This entry records the refractive index and density of 9 crystals that contain scandium. The values came from LDA calculations run in the unnamed plane-wave code.

```
crystal    structure  long-wavelength refractive index  density (g/cm³)
YScV2O8          I-4                              2.38             4.75
ScVO4         I4_1/a                              2.50             4.45
ScAlN2          R-3m                              2.84             4.37
ScInO3      P6_3/mmc                              2.16             5.58
Sc3Ga2N5        R-3m                              3.07             5.63
Sc3In2N5        R-3m                              3.05             6.33
ScAlO3      P6_3/mmc                              2.02             3.97
Sc3GaInN5        R3m                              3.06             6.00
ScAl2InN4       Pmmm                              2.68             5.56
```

Of the crystals in the table, Sc3Ga2N5 had the highest refractive index (3.07) and ScAlO3 the lowest refractive index (2.02). Crystals with a higher refractive index mostly had a higher density as well. ScAlN2 and ScInO3 were one exception. Although ScAlN2 had the higher refractive index (2.84, against 2.16 for ScInO3), its density of 4.37 g/cm³ was lower than the 5.58 g/cm³ of ScInO3. For the 4 crystals that contain oxygen, the mean refractive index came to 2.27. For the remaining crystals it came to 2.94.